Results for crystals that contain lithium: mean nearest-neighbour distance and density of states near the Fermi level

This table contains 14 crystals that contain lithium. Their mean nearest-neighbour distance and density of states near the Fermi level were not taken from experiment but calculated with TPSS in VASP 6.6.1. The mean atomic mass listed in the table follows from the formula of each crystal rather than from the computed results.

| crystal | structure | mean nearest-neighbour distance (Å) | mean atomic mass (u) | DOS within 0.2 eV of the Fermi level (states/eV per atom) |
|---|---|---|---|---|
| Li5HfAs2N | P4/mmm | 2.2510 | 41.89 | 0.1 |
| Li5ZrAs2N | P4/mmm | 2.2616 | 32.20 | 0.1 |
| Li5TiAs2N | P4/mmm | 2.2134 | 27.38 | 0.1 |
| LiAl | Fd-3m | 2.7336 | 16.96 | 0.2 |
| NaLiTa2S6 | Cmmm | 2.5112 | 58.42 | 0.2 |
| LiGaInPt | F-43m | 2.7607 | 96.64 | 0.2 |
| Li2AuSn | F-43m | 2.8182 | 82.39 | 0.3 |
| LiGaCdPt | F-43m | 2.7409 | 96.04 | 0.3 |
| LiBi | P4/mmm | 3.1488 | 107.96 | 0.3 |
| LiGaAuPt | F-43m | 2.7078 | 117.18 | 0.3 |
| LiBi | CsCl type | 3.1028 | 107.96 | 0.3 |
| LiAuSn2 | P-3m1 | 2.7558 | 110.33 | 0.4 |
| LiBi | R-3m | 3.0423 | 107.96 | 0.4 |
| Li6ZnCd | R-3m | 2.7762 | 27.43 | 0.5 |

In general, a higher density of states near the Fermi level goes with a larger mean nearest-neighbour distance in this table, although the relation does not hold for every pair. An exception to this tendency is LiGaAuPt: its density of states near the Fermi level is higher than that of LiGaInPt (0.3 states/eV per atom against 0.2 states/eV per atom), yet its mean nearest-neighbour distance is smaller (2.7078 Å against 2.7607 Å). Among the listed crystals, the mean nearest-neighbour distance of LiBi (P4/mmm) is largest and that of Li5TiAs2N is smallest, with 3.1488 Å and 2.2134 Å respectively.